**Net spin moment per atom and density of states near the Fermi level of crystals of three elements**

Below you'll find net spin moment per atom and density of states near the Fermi level for 13 crystals of three elements. These are calculated values. I used PySCF with WC. The structures were relaxed first, with PBEsol. These calculations used them as they were. The mean atomic mass only depends on the formula. It isn't one of the calculated values.

| crystal | structure | net moment per atom (μB) | mean atomic mass (u) | DOS within 0.2 eV of the Fermi level (states/eV per atom) |
|---|---|---|---|---|
| SmCuSn | P6_3mc | 1.9 | 110.9 | 1.8 |
| Fe2CoNi | Pmmm | 1.8 | 57.3 | 0.9 |
| GdRu2Ge2 | I4/mmm | 1.4 | 100.9 | 0.5 |
| MnCo2Si | Heusler | 1.2 | 50.2 | 0.3 |
| KSmO2 | P6_3/mmc | 1.2 | 55.4 | 1.1 |
| NdAgSn | P6_3mc | 1.2 | 123.6 | 2.0 |
| VCrBi2 | P-3m1 | 1.2 | 130.2 | 0.8 |
| NdAuSn | P6_3mc | 1.2 | 153.3 | 1.8 |
| MnGaPd2 | Heusler | 1.0 | 84.4 | 0.5 |
| PrCdHg2 | Heusler | 0.6 | 163.6 | 4.0 |
| PrCdAu2 | Heusler | 0.6 | 161.8 | 3.4 |
| KPrH2 | P-3m1 | 0.6 | 45.5 | 0.6 |
| TiAl3N4 | P-43m | 0.0 | 23.1 | 0.5 |

Of all these crystals, PrCdHg2 has the highest density of states near the Fermi level and MnCo2Si the lowest. The values are 4.0 states/eV per atom and 0.3 states/eV per atom. There is a rough trend. A higher density of states near the Fermi level mostly comes with a higher mean atomic mass. GdRu2Ge2 and KSmO2 are a counterexample. With 1.1 states/eV per atom against 0.5 states/eV per atom, KSmO2 has the higher density of states near the Fermi level. But its mean atomic mass is lower: 55.4 u, against 100.9 u for GdRu2Ge2. Likewise for SmCuSn and VCrBi2. For SmCuSn the density of states near the Fermi level is 1.8 states/eV per atom, for VCrBi2 it is 0.8 states/eV per atom. So SmCuSn has the higher density of states near the Fermi level. But the mean atomic mass of SmCuSn (110.9 u) is lower than that of VCrBi2 (130.2 u). The mean density of states near the Fermi level is 2.7 states/eV per atom for the 3 crystals that contain praseodymium. For all others it is 1.0 states/eV per atom.